Below are 10 crystals of two elements. Their density and mean nearest-neighbour distance were calculated using MS-B86bl as implemented in VASP.

```
crystal   structure  density (g/cm³)  mean nearest-neighbour distance (Å)
TaW           Fd-3m             18.3                                 2.78
TiRh7         Fm-3m             11.6                                 2.69
TiTa      CsCl type             11.0                                 2.82
VRu3     Cu3Au type             10.9                                 2.67
In2Cu        I4/mcm              8.3                                 2.77
TiNb        WC type              6.6                                 2.90
TiNb          P-6m2              6.5                                 2.89
TiNb          P-3m1              6.5                                 2.88
InAs       wurtzite              5.4                                 2.66
TiSi2          Fddd              4.1                                 2.54
```

We see no obvious link between density and mean nearest-neighbour distance in this set. The highest density belongs to TaW (18.3 g/cm³), the lowest density to TiSi2 (4.1 g/cm³).